The table lists the density and lattice parameter a of 17 crystals of space group P-42m that contain phosphorus, calculated with PET-OMAD-S in UPET. Unlike the other columns, the mean atomic mass comes from the formula alone and was not calculated.

```
crystal      mean atomic mass (u)  density (g/cm³)   a (Å)
In4Sb2AsP                   101.1            5.500  6.2359
Mg3Sb2As2P2                  58.7            3.705  6.1705
In4SbAs2P                    95.2            5.452  6.1510
Ga2In2Sb3P                   95.7            5.468  6.1307
In4SbAsP2                    89.7            5.276  6.0808
Cd3Cu3P4                     65.2            5.767  5.7754
Al4SbAs2P                    51.3            3.598  5.7429
Ga4SbAs2P                    72.7            5.162  5.7222
Al4SbAsP2                    45.8            3.305  5.6878
Li3PSe2S2                    34.2            2.741  5.6777
Al2GaInP4                    45.3            3.497  5.5704
AlGa2InP4                    50.6            3.922  5.5502
In4AsPN2                     74.1            5.974  5.4769
Al6GaBP8                     30.6            2.658  5.3490
Ga4AsPN2                     51.6            5.398  5.0247
Al4AsPN2                     30.2            3.295  4.9506
B4AsPN2                      22.1            4.058  4.1386
```

The largest lattice parameter a belongs to In4Sb2AsP, at 6.2359 Å. The smallest lattice parameter a belongs to B4AsPN2, at 4.1386 Å. As a tendency, a larger lattice parameter a goes with a higher mean atomic mass. A few crystals may depart from it. An exception can be seen in Al4SbAs2P and In4AsPN2. With a lattice parameter a of 5.7429 Å against 5.4769 Å, Al4SbAs2P has the larger lattice parameter a, and still its mean atomic mass is lower: 51.3 u against 74.1 u for In4AsPN2. Among the crystals, 4 contain nitrogen. Their mean lattice parameter a is 4.8977 Å, while the other crystals have a mean of 5.8342 Å. Ga4SbAs2P and Li3PSe2S2 have nearly the same lattice parameter a (5.7222 Å and 5.6777 Å), but clearly different values of mean atomic mass: 72.7 u and 34.2 u.